**Table of Debye temperature and elastic constant C33, crystals that contain oxygen**

For 16 crystals that contain oxygen, Debye temperature and elastic constant C33 were computed. The method was PET-MAD-S 1.6, and the program was UPET. The table shows the results.

| crystal | structure | elastic Debye temperature (K) | C33 (GPa) |
|---|---|---|---|
| WPbO4 | I4_1/amd | 200 | 142.6 |
| BaCaW2O8 | I-4 | 295 | 104.0 |
| NaScW2O8 | I-4 | 310 | 144.6 |
| CaWO4 | I4_1/amd | 324 | 154.7 |
| Cu2PtO4 | I4_1/a | 353 | 217.7 |
| ZnO | P4_2/mnm | 365 | 245.5 |
| Zr2N2O | I4/mmm | 390 | 264.4 |
| MgZn4O5 | I-4m2 | 419 | 164.0 |
| Sr2LuVO6 | P4/mmm | 507 | 324.2 |
| LiTaO3 | R3c | 519 | 267.2 |
| ReMoO6 | P4mm | 535 | 161.6 |
| W3MoO12 | P4/mmm | 593 | 564.9 |
| Mg2VBO6 | R3 | 713 | 249.5 |
| Li8GeO6 | P6_3cm | 719 | 146.6 |
| GeO2 | P4_2/mnm | 762 | 560.2 |
| Cr2CO | P-6m2 | 837 | 649.2 |

The Debye temperature is highest for Cr2CO (837 K) and lowest for WPbO4 (200 K). Sorted by elastic constant C33, the crystals show a mostly rising Debye temperature. A crystal with a higher elastic constant C33 usually has a higher Debye temperature. Zr2N2O does not follow this. Its elastic constant C33 is higher than that of Li8GeO6, 264.4 GPa against 146.6 GPa. Yet its Debye temperature is lower: 390 K against 719 K. The elastic constant C33 is almost equal for NaScW2O8 (144.6 GPa) and Li8GeO6 (146.6 GPa). The Debye temperature is not: 310 K for NaScW2O8, 719 K for Li8GeO6. 5 crystals contain tungsten. Their mean Debye temperature is 344 K. For the others it is 556 K.